# The elastic constant C13 and band gap of crystals that contain magnesium from calculation

Calculated values of elastic constant C13 and band gap for 9 crystals that contain magnesium are collected in the table. All calculations used r2SCAN and were run in the unnamed code.

| crystal | C13 (GPa) | band gap (eV) |
|---|---|---|
| LaMg2Ge2 (P-3m1) | 39.59 | 0.000 |
| MgZr2IN3 (P4/mmm) | 34.09 | 0.000 |
| Mg2Ni3N (R-3m) | 85.30 | 0.000 |
| MgTiN2 (P3m1) | 75.94 | 1.865 |
| MgSn3C4N8 (R-3m) | 59.45 | 0.873 |
| YMgAg (P-62m) | 40.00 | 0.000 |
| Mg2ZnCdO4 (P4/mmm) | 116.25 | 0.892 |
| MgSiN2 (P3m1) | 69.14 | 2.162 |
| NaMgSb (P4/nmm) | 15.68 | 1.497 |

The band gap and the elastic constant C13 show no clear relation in this table.